Density of states near the Fermi level, outward shift of the neighbours and maximum shift of a host atom of point defects in crystals that contain nitrogen

For 10 point defects in crystals that contain nitrogen, density of states near the Fermi level, outward shift of the neighbours and maximum shift of a host atom were calculated with PBEsol using VASP 6.6.1. The results are given below.

| crystal | crystal structure | defect | DOS within 0.4 eV of the Fermi level (states/eV per atom) | mean outward shift of neighbours (Å) | max. shift of a host atom (Å) |
|---|---|---|---|---|---|
| Ti8N5 | P-4m2 | N vacancy (site 3 of 4), cell of 25 atoms | 0.6 | 0.0 | 0.11 |
| HfTi5N6 | P-3m1 | Ti vacancy (site 1 of 3), cell of 47 atoms | 0.4 | 0.1 | 0.09 |
| TiNbCN | R3m | Ti-on-Nb antisite, cell of 28 atoms | 0.3 | 0.0 | 0.03 |
| TiMo3CN3 | P3m1 | Ti-on-Mo antisite (site 3 of 3), cell of 32 atoms | 0.3 | 0.0 | 0.02 |
| HfTi3C2N2 | Pmm2 | C vacancy (next to 6 Ti), cell of 31 atoms | 0.3 | 0.1 | 0.15 |
| Zr2Hf3N5 | Immm | Zr-on-Hf antisite (site 2 of 2), cell of 30 atoms | 0.3 | 0.0 | 0.04 |
| ZrHf5N6 | C2/m | Zr-on-Hf antisite (site 1 of 3), cell of 36 atoms | 0.3 | 0.0 | 0.04 |
| Nb3MoN4 | Pmm2 | Mo vacancy, cell of 31 atoms | 0.2 | 0.1 | 0.12 |
| AlBAsN | Cm | N vacancy, cell of 35 atoms | 0.2 | 0.3 | 1.24 |
| ScN | rock salt | N vacancy, cell of 53 atoms | 0.1 | 0.1 | 0.08 |

- Crystals with a larger maximum shift of a host atom mostly have a larger outward shift of the neighbours as well.
- The N vacancy in Ti8N5 and the N vacancy in ScN deviate from this tendency. The N vacancy in Ti8N5 has the larger maximum shift of a host atom of the two (0.11 Å against 0.08 Å), yet its outward shift of the neighbours is smaller than that of the N vacancy in ScN (0.0 Å against 0.1 Å).
- The largest maximum shift of a host atom in the table belongs to the N vacancy in AlBAsN (1.24 Å), the smallest to the Ti-on-Mo antisite in TiMo3CN3 (0.02 Å).